### Point defects in crystals that contain tin compared by substitution energy and maximum gap near the Fermi level

The table covers 11 point defects in crystals that contain tin. Each row gives substitution energy and maximum gap near the Fermi level as calculated with PBEsol, using SIESTA.

```
crystal	crystal structure	defect	substitution energy (eV)	max. gap near the Fermi level (eV)
CdSnO3	R32	Al-doped, cell of 30 atoms	-3.288	0.276
SnSiO4	C222_1	Al-doped, cell of 24 atoms	-1.917	3.027
Ge3SnSe8	P-4	Si-doped, cell of 24 atoms	-0.645	1.427
Hf2SiSnO8	I-4m2	Ga-doped, cell of 48 atoms	-0.220	3.345
CrCuSnS4	Imma	Ga-doped, cell of 28 atoms	-0.030	0.459
Cs2SnI6	Fm-3m	Ga-doped, cell of 36 atoms	0.410	0.443
ZnCdSnO4	Imma	Ga-doped, cell of 28 atoms	0.767	0.734
Cd2SnO4	Pbam	Sb-doped, cell of 28 atoms	1.155	0.236
SnO2	–	Sb-doped, sheet, cell of 36 atoms	1.742	2.216
Ge3Sn3N8	P-6	Bi-doped, cell of 28 atoms	2.656	0.288
Ba2ZrSnO6	P4/mmm	Cl-doped, cell of 40 atoms	3.973	2.424
```

In this table, the substitution energy does not follow the maximum gap near the Fermi level in any clear way. The substitution energy is highest for Cl-doped Ba2ZrSnO6, at 3.973 eV, and lowest for Al-doped CdSnO3, at −3.288 eV.

The defect energies are for neutral defects, with atoms exchanged with the pure elements.